**Minimum direct gaps across crystals that contain indium**

This table gives calculated minimum direct gaps for 12 crystals that contain indium. The calculations used r2SCAN+D3(BJ) and were run in GPAW. Relaxation of the structures was done separately, with r2SCAN. No calculation was needed for the mean atomic mass. It is fixed by each formula. Whether every one of these crystals can actually be made is beyond what these calculations show. Some exist only on paper.

\begin{tabular}{lrrr}
\hline
crystal & structure & mean atomic mass (u) & minimum direct gap (eV) \\
\hline
AlGaIn2Sb4 & Cm & 102 & 0.4 \\
InCu2BTe4 & I-4 & 95 & 1.1 \\
InAgSe2 & I-42d & 95 & 0.4 \\
Al2In2Sb3As & Pmm2 & 90 & 0.7 \\
In5As3P2 & Imm2 & 86 & 0.4 \\
InP & zinc blende & 73 & 1.0 \\
AlGaIn2P4 & Cm & 56 & 1.7 \\
InCuO2 & R-3m & 53 & 1.2 \\
Ga2InN3 & R3 & 49 & 1.3 \\
AlGaIn2N4 & Cm & 48 & 1.1 \\
InCu2BS4 & I-4 & 48 & 1.6 \\
Al2Ga3InN6 & R3 & 38 & 2.5 \\
\hline
\end{tabular}

Averaged over the 3 crystals that contain nitrogen, the minimum direct gap is 1.6 eV. For the others it is 0.9 eV. The minimum direct gap mostly goes down as the mean atomic mass goes up. AlGaIn2P4 and AlGaIn2N4 run the other way. The mean atomic mass of AlGaIn2P4, at 56 u, is higher than the 48 u of AlGaIn2N4, yet the minimum direct gap of AlGaIn2P4 is larger, at 1.7 eV against 1.1 eV.